The following table gathers calculated Young's modulus and Debye temperature for 17 crystals of space group R-3m. The calculations were performed in tblite at the GFN1-xTB level.

```
crystal,Young's modulus (GPa),elastic Debye temperature (K)
SiC4,589,1434.8
TiSi5N8,396,1011.3
SiC,309,962.7
BP,299,945.6
ZrSi5N8,366,915.5
HfSi5N8,375,829.5
Ti4VC5,340,782.8
Ti5C2N3,299,728.9
HfTi6C7,351,709.1
AlP,68,411.5
Si3Sn,87,352.9
In4AsP3,120,325.7
GaAs,65,262.3
Cu2ICl,66,250.6
Nb4Se3,54,204.1
Ag2ICl,34,161.5
SiSn4,20,123.3
```

The extremes of Debye temperature are found in SiC4 (1434.8 K) and SiSn4 (123.3 K). The Debye temperature and the Young's modulus broadly rise together: where the one is higher, the other is usually higher as well.

The tendency does not hold for BP and HfTi6C7. Although the Debye temperature of BP is higher (945.6 K as against 709.1 K), its Young's modulus of 299 GPa is lower than the 351 GPa of HfTi6C7. A mean Debye temperature of 923.7 K is found for the 5 crystals that contain carbon, and one of 482.8 K for the remaining crystals. In the series TiSi5N8 1011.3 K, ZrSi5N8 915.5 K, HfSi5N8 829.5 K, only one element changes, moving down a group of the periodic table, and the Debye temperature falls at each step.